Calculated electron affinity, minimum direct gap and ionisation energy for 15 films with (11-20) faces are tabulated here. Method: PW91, program: GPAW. Structures were relaxed beforehand with PBEsol.

| crystal | crystal structure | film | electron affinity (eV) | minimum direct gap (eV) | ionisation energy (eV) |
|---|---|---|---|---|---|
| MgTiNi2Bi2(11-20) | R3m | 4.3 Å | 3.9 | 0.363 | 4.2 |
| InN(11-20) | wurtzite | 5.3 Å | 4.8 | 0.412 | 5.2 |
| GaAlAs2(11-20) | R3m | 6.0 Å | 4.8 | 0.425 | 5.1 |
| GeTe(11-20) | R3m | 8.3 Å | 4.1 | 0.724 | 4.6 |
| GaInSb2(11-20) | R3m | 8.9 Å | 4.0 | 0.887 | 4.6 |
| TiSiC2(11-20) | P3m1 | 9.7 Å | 3.3 | 0.959 | 4.3 |
| InCuO2(11-20) | R3m | 3.4 Å | 4.2 | 1.049 | 5.0 |
| MgZnNF(11-20) | P-6m2 | 7.0 Å | 3.3 | 1.585 | 4.6 |
| ZnHgSeS(11-20) | R3m | 4.1 Å | 3.8 | 1.901 | 5.7 |
| ZnCd2Te3(11-20) | P3m1 | 4.5 Å | 3.0 | 2.338 | 5.3 |
| AlBN2(11-20) | P3m1 | 7.1 Å | 2.5 | 2.525 | 5.0 |
| Zn2SeS(11-20) | R3m | 3.9 Å | 3.3 | 2.638 | 6.0 |
| Zn2TeSe(11-20) | P3m1 | 4.1 Å | 2.7 | 3.003 | 5.7 |
| BaCaF4(11-20) | R-3m | 10.3 Å | 1.0 | 5.376 | 6.4 |
| BeO(11-20) | wurtzite | 10.8 Å | 1.3 | 6.038 | 7.4 |

The minimum direct gap is largest for BeO(11-20) and smallest for MgTiNi2Bi2(11-20), at 6.038 eV and 0.363 eV. The minimum direct gap tends to fall as the electron affinity rises, with some exceptions. Not every pair follows this. For InCuO2(11-20) the electron affinity is 4.2 eV, for MgTiNi2Bi2(11-20) it is 3.9 eV, yet the minimum direct gap of InCuO2(11-20), at 1.049 eV, is larger than the 0.363 eV of MgTiNi2Bi2(11-20). Likewise, ZnHgSeS(11-20) has a larger electron affinity than TiSiC2(11-20) (3.8 eV against 3.3 eV) while its minimum direct gap (1.901 eV) is larger than that of TiSiC2(11-20) (0.959 eV).